# Computed volume per atom and density for a set of crystals that contain tin

For each of 11 crystals that contain tin, the workflow calculated the volume per atom and density with PBE, using VASP 6.6.1. The results are collected in the following table.

```
crystal   structure  volume per atom (Å³)  density (g/cm³)
SnBi3O         P4mm                  40.6            6.225
SiSn2         P-3m1                  30.7            4.781
Sn3Se2         R-3c                  28.6            5.976
Sn3PbSe4     I4/mmm                  28.4            6.419
TaSnBr         Pmmm                  26.9            7.816
SnAs2      fluorite                  25.7            5.777
Cd2Sn          R-3m                  25.1            7.561
SnAs2        I4/mmm                  22.8            6.528
Ge2Sn          R-3m                  22.3            6.540
TiSn             Cm                  19.9            6.953
MgSnO2           Pm                  17.9            4.063
```

Of the crystals in the table, TaSnBr has the highest density, at 7.816 g/cm³, and MgSnO2 the lowest density, at 4.063 g/cm³. Sorting the table by volume per atom does not bring the density into any recognisable order. In this workflow the density is obtained as the mean atomic mass over the volume per atom. When the mass is given in u and the volume in Å³, a factor of 1.6605 converts the result to g/cm³.